Table of single layers with band gap, ionisation energy, mean nearest-neighbour distance and electron affinity

What follows is a table of 7 single layers. The band gap, ionisation energy, mean nearest-neighbour distance and electron affinity in it were calculated at the revPBE level with GPAW.

| crystal | band gap (eV) | ionisation energy (eV) | mean nearest-neighbour distance (Å) | electron affinity (eV) |
|---|---|---|---|---|
| PtSe2 | 1.4 | 5.7 | 2.54 | 4.286 |
| Bi2Te3 | 0.9 | 5.4 | 3.14 | 4.469 |
| WMoSe4 | 1.4 | 5.1 | 2.55 | 3.720 |
| ZnAl2S4 | 1.8 | 5.1 | 2.29 | 3.368 |
| WSe2 | 1.5 | 5.0 | 2.56 | 3.513 |
| WMoTe4 | 1.0 | 4.7 | 2.74 | 3.679 |
| SnSe | 1.1 | 4.4 | 2.74 | 3.282 |

There is a general tendency for the ionisation energy to be higher when the electron affinity is larger, but it is a tendency, not a strict rule. WMoTe4 and ZnAl2S4 go against the trend. The electron affinity is larger for WMoTe4 (3.679 eV versus 3.368 eV), but the ionisation energy of WMoTe4 (4.7 eV) is lower than that of ZnAl2S4 (5.1 eV). The largest electron affinity in the table belongs to Bi2Te3 (4.469 eV). The smallest belongs to SnSe (3.282 eV).